Density of states near the Fermi level and mean nearest-neighbour distance calculated for sheets that contain tellurium

What follows is a table of 10 sheets that contain tellurium. The density of states near the Fermi level and mean nearest-neighbour distance given for each were calculated in VASP with PBE+D3(BJ).

```
crystal	form	DOS within 0.2 eV of the Fermi level (states/eV per atom)	mean nearest-neighbour distance (Å)
VMn2SbTe5	2 layers	0.644	2.819
HfPtTe2S2	single layer	0.290	2.531
LaYTe6	single layer	0.227	3.134
TiTeSe	2 layers	0.427	2.610
Hf4Te4SeS3	single layer	0.181	2.661
W2Mo2Te7S	single layer	0.297	2.661
SrHfTe6	2 layers	0.348	3.060
ReTeS	single layer	0.751	2.509
TiVTe4	single layer	0.557	2.720
SnTeS	single layer	0.305	2.724
```

Of all the crystals in the table, ReTeS has the highest density of states near the Fermi level, 0.751 states/eV per atom, and Hf4Te4SeS3 the lowest, 0.181 states/eV per atom. If one sorts the table by density of states near the Fermi level, the mean nearest-neighbour distance shows no clear pattern along the list. It is useful to split the table. The 3 crystals that contain hafnium average 0.273 states/eV per atom in density of states near the Fermi level, while the others average 0.458 states/eV per atom.